## Calculated density and mean nearest-neighbour distance for crystals that contain oxygen

This table gives 10 crystals that contain oxygen with their density and mean nearest-neighbour distance, calculated in CP2K 2026.2 with rev-vdW-DF2. Mean atomic mass is taken from the formula alone.

```json
[
  {"crystal": "Sr2PdO3", "structure": "Immm", "mean atomic mass (u)": 55, "density (g/cm³)": 5.987, "mean nearest-neighbour distance (Å)": 2.18},
  {"crystal": "RbO", "structure": "P6_3/mmc", "mean atomic mass (u)": 51, "density (g/cm³)": 4.024, "mean nearest-neighbour distance (Å)": 2.23},
  {"crystal": "SrTiO3", "structure": "I4/mcm", "mean atomic mass (u)": 37, "density (g/cm³)": 5.035, "mean nearest-neighbour distance (Å)": 2.11},
  {"crystal": "HfSnPb2O6", "structure": "P4mm", "mean atomic mass (u)": 81, "density (g/cm³)": 9.400, "mean nearest-neighbour distance (Å)": 2.16},
  {"crystal": "NbO2", "structure": "P4_2/mnm", "mean atomic mass (u)": 42, "density (g/cm³)": 5.763, "mean nearest-neighbour distance (Å)": 2.03},
  {"crystal": "GeO", "structure": "P4/nmm", "mean atomic mass (u)": 44, "density (g/cm³)": 4.995, "mean nearest-neighbour distance (Å)": 2.10},
  {"crystal": "BPO4", "structure": "I-4", "mean atomic mass (u)": 18, "density (g/cm³)": 2.807, "mean nearest-neighbour distance (Å)": 1.49},
  {"crystal": "CuScO2", "structure": "P6_3/mmc", "mean atomic mass (u)": 35, "density (g/cm³)": 4.520, "mean nearest-neighbour distance (Å)": 1.92},
  {"crystal": "Ga2O3", "structure": "R-3c", "mean atomic mass (u)": 37, "density (g/cm³)": 6.188, "mean nearest-neighbour distance (Å)": 1.95},
  {"crystal": "GeSn3O8", "structure": "P2", "mean atomic mass (u)": 46, "density (g/cm³)": 6.569, "mean nearest-neighbour distance (Å)": 1.99}
]
```

Mean nearest-neighbour distance is largest for RbO (2.23 Å) and smallest for BPO4 (1.49 Å). A higher mean atomic mass generally goes with a larger mean nearest-neighbour distance here, though not in every case. GeSn3O8 and SrTiO3 go against this: GeSn3O8 has the higher mean atomic mass (46 u against 37 u) but the smaller mean nearest-neighbour distance (1.99 Å against 2.11 Å).